Computed transverse speed of sound and Young's modulus of crystals that contain oxygen

This entry collects transverse speed of sound and Young's modulus of 20 crystals that contain oxygen, each obtained with MACE-MPA-0 in MACE.

| crystal | structure | transverse speed of sound (km/s) | Young's modulus (GPa) |
|---|---|---|---|
| CuBiO2 | Pnma | 1.5 | 49.7 |
| KBiO3 | R-3 | 2.0 | 54.0 |
| InCu2BiO4 | P2/m | 2.0 | 74.9 |
| CuPbO2 | P4/mmm | 2.0 | 99.6 |
| Sc2TeSeO | P1 | 2.1 | 58.5 |
| AuO2 | fluorite | 2.2 | 164.5 |
| SrPbO2 | P4/mmm | 2.3 | 104.0 |
| BaSnO3 | R-3 | 2.3 | 86.7 |
| Ba2LaNbO6 | C2/m | 2.7 | 115.8 |
| Y3InO | Pm-3m | 2.8 | 114.2 |
| Ca2SeSO6 | Pmn2_1 | 2.9 | 71.5 |
| Zn2GaIn3O8 | R-3m | 3.1 | 155.0 |
| KNbSO2 | P4mm | 3.1 | 81.2 |
| Ba2SrTi3O9 | P3m1 | 3.1 | 139.7 |
| NaLiFe4O6 | P-3m1 | 3.2 | 122.2 |
| Hf4Si2GeSnO16 | P-4m2 | 3.2 | 196.4 |
| Y2TaAsO8 | Cm | 3.4 | 180.9 |
| CrInO3 | Pna2_1 | 3.5 | 205.2 |
| Ti2TaNbO8 | Pnc2 | 3.5 | 199.2 |
| MgBe3O4 | Amm2 | 4.9 | 177.3 |

In general, the transverse speed of sound is higher where the Young's modulus is higher. Compare AuO2 with KNbSO2: the Young's modulus is 164.5 GPa against 81.2 GPa, while the transverse speed of sound is 2.2 km/s against 3.1 km/s, so the transverse speed of sound of AuO2 is lower despite its higher Young's modulus.

Averaged over the 3 crystals that contain bismuth, the transverse speed of sound is 1.8 km/s, compared with 3.0 km/s for the rest. The transverse speed of sound of MgBe3O4, 4.9 km/s, is the highest transverse speed of sound listed, while that of CuBiO2, 1.5 km/s, is the lowest transverse speed of sound. Not every crystal listed here has necessarily been made. Some are known only from calculations, which cannot show whether synthesis is possible.